# Crystals that contain gallium compared by volume per atom and elastic constant C13

The table lists volume per atom and elastic constant C13 for 10 crystals that contain gallium, calculated with SevenNet-0 in SevenNet.

\begin{tabular}{lrr}
\hline
crystal & volume per atom (Å³) & C13 (GPa) \\
\hline
Al2Ga5Sb4P3 (R3m) & 25.702 & 29.77 \\
AlGa4SbAs4 (R3m) & 24.830 & 33.50 \\
Sr2GaAuO4 (P4/mmm) & 15.088 & 42.57 \\
Ga5InP6 (R3) & 21.685 & 47.48 \\
Sc2GaInS6 (R3) & 21.043 & 55.06 \\
Sc2Al3GaIn2O12 (R3) & 10.569 & 93.75 \\
Ga2Ni2Sn (P4/mbm) & 15.002 & 107.76 \\
AlGaInN3 (I4mm) & 11.281 & 113.95 \\
GaInBi2O6 (P-6m2) & 14.809 & 118.72 \\
Sc2GaN3 (P-3m1) & 10.829 & 124.27 \\
\hline
\end{tabular}

There is a tendency for the volume per atom to be smaller in crystals whose elastic constant C13 is higher. An exception appears with GaInBi2O6 (elastic constant C13 118.72 GPa, volume per atom 14.809 Å³) and Sc2Al3GaIn2O12 (elastic constant C13 93.75 GPa, volume per atom 10.569 Å³): the crystal with the higher elastic constant C13, GaInBi2O6, has the larger volume per atom. No crystal here exceeds the elastic constant C13 of Sc2GaN3, which is 124.27 GPa, and none falls below that of Al2Ga5Sb4P3, which is 29.77 GPa.